### Mean nearest-neighbour distance and surface energy of films with (010) faces that contain platinum from calculation

The table below gives the mean nearest-neighbour distance and surface energy for 8 films with (010) faces that contain platinum. All values were obtained from EAM calculations carried out in LAMMPS.

\begin{tabular}{lrrrr}
\hline
crystal & crystal structure & film & mean nearest-neighbour distance (Å) & surface energy (J/m²) \\
\hline
FeCo2Pt(010) & C2/m & 7.7 Å & 2.49 & 2.570 \\
NiCu2Pt(010) & C2/m & 5.3 Å & 2.49 & 2.361 \\
CoNiPt(010) & Imm2 & 5.4 Å & 2.49 & 2.397 \\
CoNi2Pt2(010) & Imm2 & 5.4 Å & 2.52 & 2.354 \\
Cu3AgPt2(010) & Amm2 & 7.4 Å & 2.59 & 1.866 \\
Al2CoPt2(010) & Imm2 & 5.6 Å & 2.62 & 1.758 \\
AgAu2Pt3(010) & Amm2 & 8.3 Å & 2.66 & 1.660 \\
Pt2Mo(010) & Immm & 7.9 Å & 2.71 & 2.183 \\
\hline
\end{tabular}

In general, the surface energy decreases as the mean nearest-neighbour distance increases, so that a larger mean nearest-neighbour distance mostly goes with a lower surface energy. For Pt2Mo(010) and Al2CoPt2(010) the trend is reversed: Pt2Mo(010) has the larger mean nearest-neighbour distance of the two (2.71 Å against 2.62 Å), while its surface energy is higher (2.183 J/m² against 1.758 J/m²). Separating the 3 crystals that contain nickel from the rest gives mean values of the surface energy of 2.371 J/m² and 2.007 J/m², respectively. The surface energy ranges from 1.660 J/m² for AgAu2Pt3(010) to 2.570 J/m² for FeCo2Pt(010).